For 14 point defects in crystals that contain gallium, the maximum gap near the Fermi level and maximum shift of a host atom given here were obtained from calculations with rev-vdW-DF2, performed in VASP 6.6.1.

| crystal | crystal structure | defect | max. gap near the Fermi level (eV) | max. shift of a host atom (Å) |
|---|---|---|---|---|
| Ga2In2Se3S | P3m1 | Se-on-S antisite, cell of 32 atoms | 0.48 | 0.0 |
| Ga2TeSe | P6_3mc | Se-on-Te antisite, cell of 32 atoms | 0.30 | 0.1 |
| Al2GaBN4 | Pm | Ga vacancy, cell of 31 atoms | 1.80 | 0.1 |
| GaInSe2 | R3m | In-on-Ga antisite, cell of 28 atoms | 0.26 | 0.2 |
| Ga4SeS3 | P3m1 | S vacancy (site 2 of 3), −0.8% biaxial strain in the (0001) plane, cell of 31 atoms | 0.48 | 0.2 |
| GaInS2 | P6_3mc | In-on-Ga antisite, cell of 32 atoms | 0.90 | 0.2 |
| Ga2SeS | P-6m2 | Ga interstitial, cell of 33 atoms | 0.95 | 0.2 |
| Ga7InTe3Se5 | P3m1 | Te vacancy (site 3 of 3), cell of 47 atoms | 0.32 | 0.5 |
| GaBS2 | P-6m2 | B vacancy, cell of 31 atoms | 0.47 | 0.5 |
| GaIn3Se2S2 | R3m | S-on-Ga antisite, +2.4% biaxial strain in the (0001) plane, cell of 32 atoms | 0.27 | 0.5 |
| Ga8Te2Se3S3 | P1 | Ga vacancy (site 5 of 8), cell of 31 atoms | 0.54 | 1.2 |
| Ga2NiS4 | C2/m | S vacancy (4-fold site), cell of 27 atoms | 0.34 | 1.3 |
| GaIn3Se4 | P3m1 | In vacancy (site 2 of 3), cell of 31 atoms | 0.36 | 1.7 |
| Ga4Se3S | P3m1 | Ga vacancy (site 1 of 8), cell of 47 atoms | 0.83 | 2.2 |

No evident connection between the maximum gap near the Fermi level and the maximum shift of a host atom can be discerned in these data. Taken as a group, the 10 crystals that contain selenium reach a mean maximum gap near the Fermi level of 0.48 eV. The mean for the rest of the table is 0.88 eV. Among the crystals in the table, the Ga vacancy in Al2GaBN4 has the largest maximum gap near the Fermi level, at 1.80 eV, and the In-on-Ga antisite in GaInSe2 has the smallest maximum gap near the Fermi level, at 0.26 eV.